Listed here are 10 crystals of three elements with their elastic constant C12, Grüneisen parameter and density. The values were calculated with PET-OMAD-S, using UPET.

```
crystal            C12 (GPa)  Grüneisen parameter at 300 K  density (g/cm³)
ZrTa2C3 (I4/mmm)         243                           1.8           11.837
VInFe2 (Heusler)         165                           2.1            9.031
ZrInNi2 (Heusler)        120                           2.2            8.880
InAuPd2 (P-3m1)          117                           2.6           13.054
TiAlCu (P3m1)             82                           2.1            5.340
NaSbN2 (R-3m)             70                           1.2            5.685
MgGeSe3 (R-3)             50                           1.1            5.003
Al4Sb3As (P-43m)          41                           0.5            4.141
TlSbTe2 (R-3m)            19                           2.0            7.492
BaLiBi (P6_3/mmc)         11                           0.7            6.059
```

The density is highest for InAuPd2 and lowest for Al4Sb3As, the two values being 13.054 g/cm³ and 4.141 g/cm³. Crystals with a larger Grüneisen parameter tend to have a higher density as well, although the relation is not strict. The tendency does not hold for TiAlCu and ZrTa2C3. With a Grüneisen parameter of 2.1, TiAlCu exceeds ZrTa2C3 (1.8), while its density of 5.340 g/cm³ is lower than the 11.837 g/cm³ of ZrTa2C3. Among the entries, 3 crystals contain indium. Their mean density is 10.322 g/cm³, while that of the others is 6.508 g/cm³.